The following table summarizes the Young's modulus, density and longitudinal speed of sound of 8 crystals that contain aluminium, as calculated with UPET 0.3.1 at the PET-MAD-S 1.6+D3(BJ) level. The mean atomic mass in the table is not a result of the calculations but follows directly from the chemical formula.

```json
[
  {"crystal": "AlGa3In4Sb8", "structure": "I-4m2", "mean atomic mass (u)": 104, "Young's modulus (GPa)": 60, "density (g/cm³)": 5.513, "longitudinal speed of sound (km/s)": 3.8},
  {"crystal": "AlSb", "structure": "wurtzite", "mean atomic mass (u)": 74, "Young's modulus (GPa)": 69, "density (g/cm³)": 4.245, "longitudinal speed of sound (km/s)": 4.6},
  {"crystal": "Al3In3As2P4", "structure": "Cm", "mean atomic mass (u)": 58, "Young's modulus (GPa)": 92, "density (g/cm³)": 4.122, "longitudinal speed of sound (km/s)": 5.3},
  {"crystal": "Al3SbAsP", "structure": "Imm2", "mean atomic mass (u)": 51, "Young's modulus (GPa)": 93, "density (g/cm³)": 3.593, "longitudinal speed of sound (km/s)": 5.7},
  {"crystal": "AlGaIn2P4", "structure": "Pmm2", "mean atomic mass (u)": 56, "Young's modulus (GPa)": 98, "density (g/cm³)": 4.137, "longitudinal speed of sound (km/s)": 5.5},
  {"crystal": "Al4GaAs5", "structure": "Imm2", "mean atomic mass (u)": 55, "Young's modulus (GPa)": 101, "density (g/cm³)": 4.065, "longitudinal speed of sound (km/s)": 5.5},
  {"crystal": "Al2B3As2P3", "structure": "Cm", "mean atomic mass (u)": 33, "Young's modulus (GPa)": 193, "density (g/cm³)": 3.563, "longitudinal speed of sound (km/s)": 7.8},
  {"crystal": "Al3GaPN3", "structure": "P6_3mc", "mean atomic mass (u)": 28, "Young's modulus (GPa)": 228, "density (g/cm³)": 3.688, "longitudinal speed of sound (km/s)": 8.8}
]
```

The longitudinal speed of sound ranges from 3.8 km/s for AlGa3In4Sb8 to 8.8 km/s for Al3GaPN3. In most cases, the longitudinal speed of sound is lower where the mean atomic mass is higher. The mean longitudinal speed of sound amounts to 6.6 km/s for the 5 crystals that contain phosphorus and to 4.6 km/s for the others.